Take 9 crystals of three elements. Their Young's modulus and density were worked out with PET-OMat-S in UPET 0.3.1, and that is what the table shows.

| crystal | structure | Young's modulus (GPa) | density (g/cm³) |
|---|---|---|---|
| Ca3GeAs | Pm-3m | 49.8 | 2.662 |
| SiSnPb | Cm | 51.8 | 6.026 |
| YClO | P4/nmm | 79.0 | 4.535 |
| AlGa2As3 | P3m1 | 97.5 | 4.565 |
| Mn2CdNi | P4/mmm | 112.6 | 7.849 |
| HgIr3N | Pm-3m | 121.2 | 18.163 |
| Nb6PdPt | P4/mmm | 137.6 | 10.184 |
| ZrVN2 | P-6m2 | 294.8 | 6.853 |
| W3Si4Ge2 | Cm | 348.8 | 10.489 |

If you run down the column, HgIr3N has the highest density at 18.163 g/cm³, and Ca3GeAs has the lowest at 2.662 g/cm³. The Young's modulus and the density go the same way on the whole, in that the higher the one, the higher the other, as a rule rather than without fail. The tendency does not hold for every pair. ZrVN2 has the higher Young's modulus (294.8 GPa against 121.2 GPa for HgIr3N), yet its density of 6.853 g/cm³ is lower than that of HgIr3N, at 18.163 g/cm³.